# Computed effective hole mass and formation energy of selected crystals of space group Cm

For 16 crystals of space group Cm, the effective hole mass and formation energy were calculated with PBE+D3(BJ) using GPAW, and the results are given below. The column for mean atomic mass follows from the formula of each crystal and does not depend on the calculations.

```
crystal        mean atomic mass (u)  hole mass (mₑ)  formation energy (eV/atom)
GaInSeS                        73.9            0.24                       -0.58
Sn3Se2S4                       71.4            1.11                       -0.49
Ga3In3Se4S2                    77.8            0.20                       -0.55
Si2SeS3                        38.6            1.53                       -0.64
Zr2Hf2Se3S5                    78.1            0.33                       -1.56
Mo2TeSe3                       92.7            1.06                       -0.57
Sn5Se7S3                       82.8            0.69                       -0.42
HfSeS                          96.5            0.36                       -1.52
Mo3Te2S4                       74.6            0.91                       -0.75
Al2GaIn3Se4S2                  70.7            0.31                       -0.59
In6Te4SeS                     109.2            0.25                       -0.34
W2Mo2Se3S5                     79.7            0.77                       -0.85
Sn5Se3S7                       70.3            0.51                       -0.50
Mo2TeSeS2                      77.1            0.84                       -0.73
Mo3Se2S4                       63.8            0.79                       -0.90
Ge2AsP                         62.8            0.31                       -0.02
```

The largest effective hole mass belongs to Si2SeS3, at 1.53 mₑ, while Ga3In3Se4S2 has the smallest, at 0.20 mₑ. The effective hole mass does not follow the formation energy in any clear way for these crystals.

Taking the 4 crystals that contain indium separately, their mean effective hole mass is 0.25 mₑ, compared with 0.77 mₑ for the remaining crystals. A similar formation energy does not mean a similar effective hole mass here: GaInSeS and Mo2TeSe3 have -0.58 eV/atom and -0.57 eV/atom, but 0.24 mₑ and 1.06 mₑ.